For 6 titanium vacancies in crystals that contain cobalt, the table gives the defect formation energy, maximum shift of a host atom and outward shift of the neighbours that PET-OMat-S calculations in UPET yield.

```
crystal    crystal structure                                                       defect  defect formation energy (eV)  max. shift of a host atom (Å)  mean outward shift of neighbours (Å)
TiCoSb          half-Heusler                                 Ti vacancy, cell of 23 atoms                          3.53                          0.051                                  0.05
TiCoAs          half-Heusler                                 Ti vacancy, cell of 23 atoms                          3.52                          0.025                                 -0.03
TiCoNiSi6               P3m1                                 Ti vacancy, cell of 35 atoms                          2.89                          0.088                                 -0.07
Ti3NbCo8               P-4m2  Ti vacancy (next to 12 Co, 2 Nb and 2 Ti), cell of 23 atoms                          2.88                          0.278                                 -0.04
TiNbCo4                F-43m                                 Ti vacancy, cell of 23 atoms                          2.82                          0.254                                 -0.04
TiAl5CoMo             P4/mmm                                 Ti vacancy, cell of 31 atoms                          2.47                          0.098                                 -0.05
```

Of all entries, the Ti vacancy in TiCoSb has the highest defect formation energy, at 3.53 eV, and the Ti vacancy in TiAl5CoMo the lowest defect formation energy, at 2.47 eV. In most cases, a crystal with a higher defect formation energy shows a smaller maximum shift of a host atom.

The Ti vacancy in Ti3NbCo8 runs against this tendency: its defect formation energy is higher than that of the Ti vacancy in TiAl5CoMo (2.88 eV against 2.47 eV), yet its maximum shift of a host atom is larger (0.278 Å against 0.098 Å). A similar defect formation energy, 2.89 eV for the Ti vacancy in TiCoNiSi6 and 2.88 eV for the Ti vacancy in Ti3NbCo8, does not bring a similar maximum shift of a host atom. The values are 0.088 Å and 0.278 Å.